Below are change in volume per atom and distance to the site's neighbours of 6 point defects in crystals that contain iodine, calculated with r2SCAN+rVV10 using VASP.

| crystal | crystal structure | defect | change in volume (%) | mean distance to neighbours (Å) |
|---|---|---|---|---|
| BiI | C2/m | 25% Te | −4.3 | 2.9540 |
| IrTe6I3 | R-3c | Fe-doped, cell of 40 atoms | −0.2 | 2.6740 |
| MoPI | P6_3mc | Te-doped, cell of 24 atoms | −0.1 | 2.7324 |
| NiIClO8 | R3 | N-doped, cell of 33 atoms | 0.4 | 1.4933 |
| SbSeI | Pnma | Br-doped, cell of 24 atoms | 1.3 | 2.9823 |
| FeI2 | CdI2 type | In-doped, cell of 24 atoms | 2.5 | 2.9205 |

There is no clear relation between the distance to the site's neighbours and the change in volume per atom in this table.